The following table gives the isotopically pure lattice thermal conductivity at 300 K and minimum direct gap for 15 crystals that contain zinc. These values come from r2SCAN calculations carried out in VASP.

| crystal | structure | lattice thermal conductivity at 300 K, single isotopes (W/(m K)) | minimum direct gap (eV) |
|---|---|---|---|
| Zn2HgS3 | R3m | 2.23 | 1.114 |
| Zn2HgSe2S | Imm2 | 2.30 | 0.848 |
| NaZnP | P4/nmm | 3.04 | 1.210 |
| ZnCN2 | R-3m | 5.29 | 3.778 |
| Mg2ZnCdO4 | R-3m | 8.33 | 2.405 |
| MgZn2O3 | P-3m1 | 9.16 | 2.581 |
| Mg3Zn2O5 | R-3m | 11.13 | 3.639 |
| CdZnS2 | P-4m2 | 14.60 | 1.919 |
| MgZn2S3 | R3m | 15.62 | 2.976 |
| ZnTe | wurtzite | 16.35 | 1.842 |
| Mg3ZnSe4 | P-43m | 17.22 | 2.805 |
| Zn2BeTeSe2 | P3m1 | 18.20 | 1.873 |
| Mg3ZnSn2O8 | R-3m | 21.14 | 1.895 |
| ZnTe | zinc blende | 22.38 | 1.790 |
| ZnAlNO | Pmc2_1 | 27.08 | 2.914 |

The isotopically pure lattice thermal conductivity at 300 K spans from 2.23 W/(m K) for Zn2HgS3 to 27.08 W/(m K) for ZnAlNO. Ordering the crystals by minimum direct gap does not produce a recognizable trend in the isotopically pure lattice thermal conductivity at 300 K. Crystals that contain tellurium, 3 in number, have a mean isotopically pure lattice thermal conductivity at 300 K of 18.98 W/(m K), whereas the others have one of 11.43 W/(m K).